In this section I turn to 11 crystals of space group Imma that contain oxygen. Their minimum direct gap, lattice parameter a, static permittivity and refractive index, as listed below, come from calculations with PBEsol that I carried out in VASP. Calculations of this kind do not show whether all of these crystals can be made, and some of them exist only on paper.

| crystal | minimum direct gap (eV) | a (Å) | static relative permittivity | long-wavelength refractive index |
|---|---|---|---|---|
| InGaZnO4 | 1.59 | 6.05 | 12.0 | 2.13 |
| MgScGaO4 | 3.34 | 6.00 | 12.8 | 1.98 |
| MgGaInO4 | 2.19 | 6.06 | 10.4 | 1.97 |
| ZnAlGaO4 | 3.20 | 5.77 | 10.0 | 1.95 |
| SrSnO3 | 1.92 | 5.72 | 19.1 | 2.10 |
| YAlO3 | 4.34 | 5.19 | 23.3 | 2.06 |
| LaAlO3 | 3.78 | 5.34 | 26.3 | 2.18 |
| SrHfO3 | 4.06 | 5.76 | 32.2 | 2.11 |
| MgAlGaO4 | 3.90 | 5.78 | 9.2 | 1.84 |
| LuAlO3 | 4.47 | 5.17 | 32.9 | 2.06 |
| MgZnGeO4 | 1.88 | 5.84 | 10.6 | 2.00 |

Looking down the table, I see that the crystals with a higher static permittivity mostly show a higher refractive index too. A counterexample: LuAlO3 (static permittivity 32.9, refractive index 2.06) and InGaZnO4 (static permittivity 12.0, refractive index 2.13). The static permittivity of LuAlO3 is higher, yet its refractive index is lower.